Table of ionisation energy, electron affinity, band gap and effective hole mass for sheets that contain sulfur

Calculated data: ionisation energy, electron affinity, band gap and effective hole mass of 9 sheets that contain sulfur. Method: LDA. Program: SIESTA 5.4.2. Structures were relaxed with r2SCAN+D3(BJ) before these calculations.

| crystal | form | ionisation energy (eV) | electron affinity (eV) | band gap (eV) | hole mass (mₑ) |
|---|---|---|---|---|---|
| HfSeS | 3 layers | 5.930 | 5.4 | 0.52 | 0.18 |
| ZrHfTiS6 | single layer | 6.295 | 5.6 | 0.66 | 0.20 |
| ZrS2 | 3 layers | 6.472 | 5.5 | 0.96 | 0.25 |
| W2Se3S | single layer | 5.628 | 4.0 | 1.66 | 0.45 |
| PtSn2S6 | single layer | 6.525 | 5.1 | 1.39 | 0.50 |
| Pt2Sn3S10 | single layer | 6.593 | 5.0 | 1.61 | 0.55 |
| WMoSe2S2 | 5 layers | 5.256 | 4.4 | 0.88 | 0.83 |
| Sb4Se3S3 | 2 layers | 5.532 | 4.6 | 0.90 | 0.90 |
| In2SeS | 2 layers | 5.925 | 4.8 | 1.11 | 3.29 |

- A higher ionisation energy mostly goes with a larger electron affinity in this table.
- An example that breaks the trend is Pt2Sn3S10, whose ionisation energy of 6.593 eV is higher than the 6.295 eV of ZrHfTiS6, but whose electron affinity of 5.0 eV is smaller than the 5.6 eV of ZrHfTiS6.
- The largest electron affinity is that of ZrHfTiS6, at 5.6 eV. The smallest electron affinity is that of W2Se3S, at 4.0 eV.
- Mean electron affinity: 4.6 eV for the 5 crystals that contain selenium, 5.3 eV for the rest.